## Calculated band gaps of crystals of space group C222

The following table lists 10 crystals of space group C222 together with their band gaps, values that were obtained from revTPSS calculations carried out in VASP. Structural relaxation had been performed earlier with PBEsol, and the resulting crystal structures were used as they were. It should be kept in mind that the mean atomic mass is determined by the formula and is not an outcome of the calculations.

```json
[
  {"crystal": "Y3AlIn4N8", "band gap (eV)": 0.91, "mean atomic mass (u)": 54.06},
  {"crystal": "Y3AlGa3InN8", "band gap (eV)": 1.76, "mean atomic mass (u)": 45.61},
  {"crystal": "Y3AlGa4N8", "band gap (eV)": 1.83, "mean atomic mass (u)": 42.79},
  {"crystal": "Si2GeO6", "band gap (eV)": 4.91, "mean atomic mass (u)": 24.98},
  {"crystal": "Y3AlGaIn3N8", "band gap (eV)": 0.72, "mean atomic mass (u)": 51.25},
  {"crystal": "Y3AlGa2In2N8", "band gap (eV)": 0.88, "mean atomic mass (u)": 48.43},
  {"crystal": "HfTi2SiO8", "band gap (eV)": 2.33, "mean atomic mass (u)": 35.86},
  {"crystal": "HfTi2GeO8", "band gap (eV)": 2.58, "mean atomic mass (u)": 39.57},
  {"crystal": "W2MoSi6", "band gap (eV)": 0.00, "mean atomic mass (u)": 70.24},
  {"crystal": "TaNb3O8", "band gap (eV)": 0.00, "mean atomic mass (u)": 48.97}
]
```

The 4 crystals that contain oxygen have a mean band gap of 2.46 eV, while the remaining ones have a mean of 1.02 eV. In most cases, a crystal whose band gap is larger than that of another has the lower mean atomic mass of the two, though some pairs depart from this pattern. An exception can be seen in Y3AlIn4N8 compared with TaNb3O8, since Y3AlIn4N8 has a larger band gap (0.91 eV as opposed to 0.00 eV) but a higher mean atomic mass (54.06 u as opposed to 48.97 u).